# Formation energy, density of states near the Fermi level, mean nearest-neighbour distance and density in crystals that contain nickel

This table covers 10 crystals that contain nickel. Its columns hold the formation energy, density of states near the Fermi level, mean nearest-neighbour distance and density, which we obtain from N12 calculations in VASP.

| crystal | structure | formation energy (eV/atom) | DOS within 0.2 eV of the Fermi level (states/eV per atom) | mean nearest-neighbour distance (Å) | density (g/cm³) |
|---|---|---|---|---|---|
| Sc3Al3Ga2Ni | P-62m | −0.7471 | 0.31 | 2.6019 | 4.585 |
| Co3NiSi3Ge | R3 | −0.7289 | 0.39 | 2.3141 | 7.304 |
| Al4Ni5Cu | P4/mmm | −0.6008 | 0.44 | 2.4533 | 6.754 |
| SrNiGe3 | I4mm | −0.4941 | 0.33 | 2.5137 | 6.614 |
| Ni3Sn2Sb | P6/mmm | −0.3561 | 0.62 | 2.5986 | 8.883 |
| NiCuPdSb | Pmmm | −0.2879 | 0.67 | 2.6508 | 10.263 |
| Ni3AuSn2 | P6/mmm | −0.2085 | 0.55 | 2.5758 | 10.322 |
| InNi2Cu | I4/mmm | −0.1562 | 0.34 | 2.5884 | 9.529 |
| Ni3CuSn2 | P6/mmm | −0.1252 | 0.51 | 2.5515 | 8.402 |
| Ni8W | I4/mmm | −0.0842 | 1.12 | 2.4757 | 11.062 |

Of all entries, Ni8W shows the highest density of states near the Fermi level (1.12 states/eV per atom), while Sc3Al3Ga2Ni shows the lowest density of states near the Fermi level (0.31 states/eV per atom). On the whole, the crystals with the higher density of states near the Fermi level also have the higher density. Compare Al4Ni5Cu and InNi2Cu. The density of states near the Fermi level of Al4Ni5Cu is higher, 0.44 states/eV per atom against 0.34 states/eV per atom, but its density is lower: 6.754 g/cm³ against 9.529 g/cm³.